**Change in volume per atom and distance to the site's neighbours of point defects in crystals that contain aluminium**

Here we have 6 point defects in crystals that contain aluminium, and for each one the change in volume per atom and distance to the site's neighbours were calculated with mBEEF, using VASP 6.6.1.

| crystal | crystal structure | defect | change in volume (%) | mean distance to neighbours (Å) |
|---|---|---|---|---|
| AlPd | CsCl type | Hg-doped, cell of 32 atoms | 1.592 | 2.773 |
| AlAs | zinc blende | 6.25% Bi | 2.123 | 2.655 |
| NbAlRu2 | Heusler | Sn-doped, cell of 32 atoms | 1.047 | 2.701 |
| Sr2TaAlO6 | Fm-3m | 16.7% S | 30.363 | 2.549 |
| AlRu | CsCl type | In-doped, cell of 32 atoms | 1.860 | 2.736 |
| Al3As2P | I-4m2 | Ge-doped, cell of 30 atoms | 0.622 | 2.494 |

Hg-doped AlPd comes out with the largest distance to the site's neighbours in the table, 2.773 Å, while Ge-doped Al3As2P has the smallest, 2.494 Å. As far as this table goes, the distance to the site's neighbours and the change in volume per atom have no clear connection.